**Mean nearest-neighbour distances of crystals that contain zirconium**

This table holds calculated mean nearest-neighbour distances for 15 crystals that contain zirconium. The method is r2SCAN, the program VASP. Unlike the other columns, the mean atomic mass comes from the formula alone.

```
crystal        structure  mean nearest-neighbour distance (Å)  mean atomic mass (u)
ZrTaN             P4/nmm                                 2.22                  95.4
ZrHf3O8             Cmmm                                 2.18                  62.9
Zr2WMo3N6             Cm                                 2.18                  61.5
Zr7HfC6N2           C2/m                                 2.32                  57.3
Ba3ZrNb2O9          Cmmm                                 2.22                  55.5
ZrTiSn2           Pmn2_1                                 2.82                  94.1
ZrO2              P3_121                                 1.96                  41.1
ZrSn3O8             Immm                                 2.07                  47.9
Ba4Zr2HfTiO12     I4/mmm                                 2.21                  57.5
Zr3HfO8           P4/mmm                                 2.20                  48.3
Zr2HfNbO8             Cm                                 2.05                  48.5
ZrHf2GeO8           P2/m                                 2.00                  54.1
Zr7Co6              R-3m                                 2.63                  76.3
ZrSnPb2O6          Fm-3m                                 2.22                  72.0
ZrHfH4              Imma                                 2.04                  45.6
```

As a rule, where the mean nearest-neighbour distance is larger, the mean atomic mass is higher too. Against this tendency, Ba3ZrNb2O9 has a larger mean nearest-neighbour distance than ZrHf3O8 (2.22 Å against 2.18 Å) and yet a lower mean atomic mass (55.5 u against 62.9 u).

One more counterexample is given by ZrSn3O8 and ZrHf2GeO8. The mean nearest-neighbour distance of ZrSn3O8, 2.07 Å, is larger than the 2.00 Å of ZrHf2GeO8, yet the mean atomic mass of ZrSn3O8, 47.9 u, is lower than the 54.1 u of ZrHf2GeO8. The largest mean nearest-neighbour distance in the table belongs to ZrTiSn2, 2.82 Å, the smallest to ZrO2, 1.96 Å.